**Crystals that contain silicon: mean nearest-neighbour distance, band gap and density**

For 10 crystals that contain silicon, we calculated the mean nearest-neighbour distance, band gap and density. The calculations used PBE+SOC and were carried out in the unnamed plane-wave code.

| crystal | structure | mean nearest-neighbour distance (Å) | band gap (eV) | density (g/cm³) |
|---|---|---|---|---|
| ZrSi2 | I4/mmm | 2.6688 | 0.000 | 4.942 |
| Si3GeC2 | P3m1 | 1.9860 | 0.000 | 3.816 |
| SiGe | I-4m2 | 2.5876 | 0.000 | 4.849 |
| TaSiC2 | P6_3mc | 1.9688 | 0.000 | 7.782 |
| TaSi2 | I4/mmm | 2.6870 | 0.000 | 8.902 |
| ZrSiC2 | P6_3mc | 1.9632 | 0.684 | 4.410 |
| TiPdSi | half-Heusler | 2.5438 | 0.735 | 5.975 |
| HfSiC2 | P6_3mc | 1.9583 | 1.003 | 7.207 |
| TiSiC2 | P6_3mc | 1.9252 | 1.014 | 3.511 |
| Si2GeO6 | C2 | 1.6449 | 4.559 | 3.044 |

Look down the table, and a pattern appears. A larger mean nearest-neighbour distance generally goes with a smaller band gap. Compare TiPdSi with TaSiC2. The mean nearest-neighbour distance is 2.5438 Å for TiPdSi and 1.9688 Å for TaSiC2. The band gap is 0.735 eV for TiPdSi and 0.000 eV for TaSiC2. So TiPdSi has the larger mean nearest-neighbour distance but the larger band gap. At the top of the mean nearest-neighbour distance scale sits TaSi2, with 2.6870 Å. At the bottom sits Si2GeO6, with 1.6449 Å.